# Elastic constant C33, formation energy, lattice parameter a and elastic constant C12 for a set of crystals of space group P31m that contain selenium

Calculations with PET-OMat-S+D3(BJ), carried out in UPET, yielded the elastic constant C33, formation energy, lattice parameter a and elastic constant C12 of the 6 crystals of space group P31m that contain selenium shown in the table. Calculations of this kind do not show whether all of these crystals can be made, and some of them exist only on paper.

```
crystal	C33 (GPa)	formation energy (eV/atom)	a (Å)	C12 (GPa)
MgZn3Pb2Se6	72.9	-0.56	7.15	27.0
MgZn3Sn2Se6	72.2	-0.53	7.04	28.1
MgZn3Hg2Se6	102.9	-0.56	7.14	41.9
MgZn3Be2Se6	124.2	-0.77	6.76	50.6
Cd6Te5Se	69.7	-0.38	7.90	35.5
Sn3Se5S	35.6	-0.41	6.62	37.4
```

A general tendency is observed for the elastic constant C33 to fall as the formation energy rises. An exception is formed by Cd6Te5Se and Sn3Se5S: Cd6Te5Se has the higher formation energy (−0.38 eV/atom against −0.41 eV/atom), yet its elastic constant C33 is higher (69.7 GPa against 35.6 GPa). Among the crystals listed, Cd6Te5Se has the highest formation energy, at −0.38 eV/atom, and MgZn3Be2Se6 the lowest, at −0.77 eV/atom.